**Crystals of space group P4_122 that contain oxygen: volume per atom and lattice parameter c**

We ran PBE+U calculations in VASP on 14 crystals of space group P4_122 that contain oxygen, and the table shows the resulting volume per atom and lattice parameter c. Unlike the other columns, the mean atomic mass comes straight from the formula rather than from the calculations.

| crystal | volume per atom (Å³) | c (Å) | mean atomic mass (u) |
|---|---|---|---|
| ZnFeCoO4 | 10.38 | 8.336 | 34.9 |
| LiVZnO4 | 10.51 | 8.260 | 26.8 |
| MnZn2O4 | 10.85 | 8.378 | 35.7 |
| TiZnCoO4 | 11.07 | 8.455 | 33.7 |
| ZnCoRhO4 | 11.21 | 8.517 | 41.6 |
| LiCoMoO4 | 11.22 | 8.539 | 32.3 |
| ZnCoIrO4 | 11.46 | 8.592 | 54.4 |
| TiZnFeO4 | 11.46 | 8.386 | 33.3 |
| TiMnZnO4 | 11.58 | 8.576 | 33.2 |
| MgNbCoO4 | 11.63 | 8.669 | 34.3 |
| MgHfNiO4 | 11.80 | 8.700 | 46.5 |
| HfMn2O4 | 13.03 | 8.947 | 50.3 |
| NaMnWO4 | 13.12 | 8.802 | 46.5 |
| NbFeAgO4 | 13.25 | 8.543 | 45.8 |

Sorting the table by lattice parameter c shows the volume per atom mostly rising with it, so crystals with a larger lattice parameter c usually have a larger volume per atom. One exception to this is MgNbCoO4, which has a larger lattice parameter c than NbFeAgO4 (8.669 Å against 8.543 Å), yet its volume per atom of 11.63 Å³ is smaller than the 13.25 Å³ of NbFeAgO4. The largest volume per atom in the table belongs to NbFeAgO4 (13.25 Å³), and the smallest to ZnFeCoO4 (10.38 Å³). Taken as a group, the 8 crystals that contain zinc have a mean volume per atom of 11.07 Å³, the others one of 12.34 Å³.